This table holds calculated lattice parameter a and isotopically pure lattice thermal conductivity at 300 K for 7 crystals of space group I4/mmm. The method was PET-OMAD-S, run in UPET 0.3.1. The mean atomic mass comes from the formula alone. No calculation is needed for it.

| crystal | mean atomic mass (u) | a (Å) | lattice thermal conductivity at 300 K, single isotopes (W/(m K)) |
|---|---|---|---|
| Mg2ZnO3 | 27.0 | 2.9985 | 14.54 |
| Mg2CdO3 | 34.8 | 3.1429 | 5.56 |
| Na2HgO2 | 55.7 | 3.4075 | 4.52 |
| Ca2ZnN2 | 34.7 | 3.5416 | 9.44 |
| Sr2ZnN2 | 53.7 | 3.8197 | 5.30 |
| Sr2HgN2 | 80.8 | 3.8300 | 5.51 |
| Bi2SeO2 | 105.8 | 3.8817 | 2.45 |

The isotopically pure lattice thermal conductivity at 300 K tends to fall as the mean atomic mass rises. It is mostly lower where the mean atomic mass is higher. Sr2HgN2 is an exception. Its mean atomic mass is higher than that of Na2HgO2, 80.8 u against 55.7 u. Yet its isotopically pure lattice thermal conductivity at 300 K is higher, 5.51 W/(m K) against 4.52 W/(m K). The crystals that contain zinc number 3. They have a mean isotopically pure lattice thermal conductivity at 300 K of 9.76 W/(m K). For the rest it is 4.51 W/(m K). For Mg2ZnO3, the isotopically pure lattice thermal conductivity at 300 K is 14.54 W/(m K). No other crystal here reaches that. At the other end stands Bi2SeO2, with 2.45 W/(m K).